Crystals of space group Imm2 that contain sulfur: calculated density and volume per atom

For 11 crystals of space group Imm2 that contain sulfur, the table gives the density and volume per atom as we calculate them with PET-OMat-S+D3(BJ), using UPET. We add the mean atomic mass from the formula. It is not a result of the calculations.

| crystal | density (g/cm³) | volume per atom (Å³) | mean atomic mass (u) |
|---|---|---|---|
| Hg5TeSeS3 | 7.6 | 28.37 | 130.57 |
| ZnHg2TeS2 | 6.9 | 26.44 | 109.71 |
| Cd5TeSeS3 | 5.2 | 27.62 | 86.48 |
| Na2Bi2SeS3 | 5.6 | 23.50 | 79.89 |
| ZnCd2SeS2 | 4.9 | 24.24 | 72.22 |
| MoSeS | 6.2 | 18.58 | 68.99 |
| Zn5TeSeS3 | 4.8 | 21.70 | 62.97 |
| Ga2SeS | 4.5 | 23.01 | 62.62 |
| Mo2SeS3 | 5.6 | 18.03 | 61.18 |
| Zn2CdS3 | 4.4 | 21.19 | 56.56 |
| MnZnCdS3 | 4.2 | 21.77 | 54.82 |

In most cases, a higher mean atomic mass goes with a larger volume per atom. The tendency does not hold for MoSeS and MnZnCdS3. Although MoSeS has the higher mean atomic mass of the two, 68.99 u against 54.82 u, its volume per atom of 18.58 Å³ is smaller than the 21.77 Å³ of MnZnCdS3. The series Zn5TeSeS3 21.70 Å³, Cd5TeSeS3 27.62 Å³, Hg5TeSeS3 28.37 Å³ replaces one element by the next one down the group, and each step raises the volume per atom. The 4 crystals that contain tellurium have a mean volume per atom of 26.03 Å³, the others one of 21.47 Å³. Mo2SeS3 gives the smallest volume per atom we find in this table, 18.03 Å³, while Hg5TeSeS3 gives the largest volume per atom, 28.37 Å³.